### Mean nearest-neighbour distance and basal-plane product of resistivity and mean free path in crystals of two elements

Here we compare 13 crystals of two elements. We calculate their mean nearest-neighbour distance and basal-plane product of resistivity and mean free path with PBEsol, using VASP 6.6.1. The mean atomic mass does not come from the calculations. It follows from the formula.

```
crystal,structure,mean nearest-neighbour distance (Å),mean atomic mass (u),basal-plane product of resistivity and mean free path (×10⁻¹⁶ Ω m²)
NiPt,R-3m,2.60,126.89,4.573
Cu4Mo,I4/m,2.49,70.03,12.516
CaGe2,R-3m,2.71,61.78,61.885
LiAg,CsCl type,2.69,57.41,9.421
TiAl,WC type,2.83,37.42,6.511
LaCu2,P6/mmm,2.68,88.67,9.527
AlAg5,P-62m,2.82,94.39,11.704
LiAg,R-3m,2.78,57.41,7.991
AlAg,P4/mmm,2.83,67.43,7.863
TlBi2,P6/mmm,3.28,207.45,11.546
TaAl,P4/mmm,2.80,103.97,16.171
Al2Co,CdI2 type,2.43,37.63,9.354
Ta3Mo2,R-3m,2.74,146.95,7.833
```

The basal-plane product of resistivity and mean free path ranges from 4.573 ×10⁻¹⁶ Ω m² for NiPt to 61.885 ×10⁻¹⁶ Ω m² for CaGe2. The mean atomic mass does not follow the basal-plane product of resistivity and mean free path in any clear way across these crystals.